# Crystals with the spinel structure: elastic constant C12 and lattice parameter a

The table lists the elastic constant C12 and lattice parameter a of 7 crystals with the spinel structure, calculated with SevenNet-l3i5 in SevenNet 0.13.0.

```
crystal   C12 (GPa)    a (Å)
MgAl2O4         145   8.1711
ZnAl2O4         152   8.1772
ZnGa2O4         140   8.4586
MnGa2O4         148   8.5829
ZnIn2O4         111   9.0609
Mn2NiSe4          0  10.2115
Mn2NiTe4         32  11.0103
```

The elastic constant C12 ranges from 0 GPa for Mn2NiSe4 to 152 GPa for ZnAl2O4. In general, the lattice parameter a is smaller where the elastic constant C12 is higher. ZnAl2O4 and MgAl2O4 are one exception. ZnAl2O4 has the higher elastic constant C12 of the two, 152 GPa compared with 145 GPa, while its lattice parameter a, 8.1772 Å, is larger than that of MgAl2O4, 8.1711 Å. Along ZnAl2O4 152 GPa, ZnGa2O4 140 GPa, ZnIn2O4 111 GPa, one element descends its group, and each step lowers the elastic constant C12.